Computed elastic constant C33, elastic constant C13 and Poisson's ratio of selected crystals that contain silver

The table below lists the elastic constant C33, elastic constant C13 and Poisson's ratio of 11 crystals that contain silver, calculated with PET-OMAD-S in UPET.

| crystal | structure | C33 (GPa) | C13 (GPa) | Poisson's ratio |
|---|---|---|---|---|
| Ag6SbPS6 | R3 | 35 | 33 | 0.4161 |
| AgGaS2 | P3m1 | 182 | 57 | 0.4250 |
| MgAg | R-3m | 144 | 28 | 0.3353 |
| InAg3Au3Sn | P-6m2 | 149 | 95 | 0.4105 |
| Ag5Pt3 | R-3m | 250 | 109 | 0.3557 |
| Ag3AsS4 | I-42m | 72 | 56 | 0.4006 |
| InAg3Au | R3m | 160 | 84 | 0.3715 |
| ScAgO2 | P6_3/mmc | 348 | 87 | 0.4067 |
| ZnCuAgSiS4 | I-4 | 108 | 69 | 0.3436 |
| In2Ag3Au3 | P-6m2 | 158 | 94 | 0.3984 |
| Na2InAgP2 | P-4m2 | 69 | 24 | 0.3131 |

At 109 GPa, the elastic constant C13 of Ag5Pt3 is the highest listed here. The lowest value, 24 GPa, is that of Na2InAgP2. The elastic constant C13 and the elastic constant C33 tend to rise together: a higher elastic constant C13 usually comes with a higher elastic constant C33. For InAg3Au3Sn (elastic constant C13 95 GPa, elastic constant C33 149 GPa) and AgGaS2 (elastic constant C13 57 GPa, elastic constant C33 182 GPa), the tendency fails: the higher elastic constant C13 belongs to InAg3Au3Sn, yet its elastic constant C33 is lower. The tendency is broken again by Ag3AsS4 and MgAg. With 56 GPa, the elastic constant C13 of Ag3AsS4 is higher than the 28 GPa of MgAg, whereas its elastic constant C33 is lower, at 72 GPa compared with 144 GPa. The 3 crystals that contain gold have a mean elastic constant C13 of 91 GPa, and the others one of 58 GPa.